# Antimony-doped crystals: distance to the site's neighbours, change in volume per atom and maximum gap near the Fermi level

The table lists distance to the site's neighbours, change in volume per atom and maximum gap near the Fermi level for 11 antimony-doped crystals. All values were calculated with PBEsol in VASP.

```
crystal      crystal structure                                                              defect  mean distance to neighbours (Å)  change in volume (%)  max. gap near the Fermi level (eV)
Lu2MgS4                 spinel                                          Sb-doped, cell of 28 atoms                           2.6235                 2.001                                 1.0
Zn2TeSe                     Pm                                          Sb-doped, cell of 24 atoms                           2.5741                -0.235                                 0.5
MgO                  rock salt                                          Sb-doped, cell of 32 atoms                           2.3150                 6.651                                 3.0
CdHgSeS                    R3m  Sb-doped, −3% biaxial strain in the (0001) plane, cell of 28 atoms                           2.6700                 2.466                                 0.6
RbNiCl3               P6_3/mmc                                          Sb-doped, cell of 30 atoms                           2.6205                 4.502                                 0.9
MgZnGe2O6                   R3                                          Sb-doped, cell of 40 atoms                           2.0652                 3.230                                 2.4
HfGe5N8                    I-4                                          Sb-doped, cell of 28 atoms                           2.1302                 2.707                                 0.5
Si11Sn                   P-4m2                                          Sb-doped, cell of 48 atoms                           2.5763                -0.198                                 0.2
GeCS4                      I-4                                          Sb-doped, cell of 30 atoms                           2.5496                 2.607                                 0.7
Al3CuAs2Se2              P-4m2                                          Sb-doped, cell of 32 atoms                           2.5933                 1.628                                 0.8
ZnAl2O4                 spinel                                          Sb-doped, cell of 28 atoms                           2.1506                 5.882                                 2.2
```

Sort the rows by maximum gap near the Fermi level, and the change in volume per atom mostly rises along with it. Sb-doped Al3CuAs2Se2 breaks the tendency. With 0.8 eV, its maximum gap near the Fermi level is larger than the 0.5 eV of Sb-doped HfGe5N8. Its change in volume per atom of 1.628 % is smaller than the 2.707 % of Sb-doped HfGe5N8.